## Computed effective hole mass and band gap for a set of crystals that contain nitrogen

The table lists the effective hole mass and band gap of 9 crystals that contain nitrogen, which I calculated with mBJ in VASP. The calculations start from structures previously relaxed with LDA.

```
crystal,hole mass (mₑ),band gap (eV)
In3BN4 (Cm),0.35,0.89
HfGe3Sn4N8 (Pm),0.55,1.25
Y2Sc4InN7 (Cm),0.72,1.43
Hf3GeSn4N8 (Pm),0.65,1.66
Sc3In2N5 (Immm),0.60,1.90
Sc3Al2InN6 (C2/m),0.65,2.24
Hf5SiN8 (I-4),6.36,2.61
ScAlInN3 (P3m1),0.79,2.65
Al5GaN6 (P31m),0.79,5.10
```

The largest effective hole mass I found is that of Hf5SiN8 (6.36 mₑ). The smallest effective hole mass is that of In3BN4 (0.35 mₑ). Most crystals with a larger effective hole mass also have a larger band gap. Compared with Sc3In2N5, Y2Sc4InN7 has a larger effective hole mass (0.72 mₑ against 0.60 mₑ) and still a band gap that is smaller (1.43 eV against 1.90 eV). The 3 crystals that contain hafnium have a mean effective hole mass of 2.52 mₑ, the others one of 0.65 mₑ.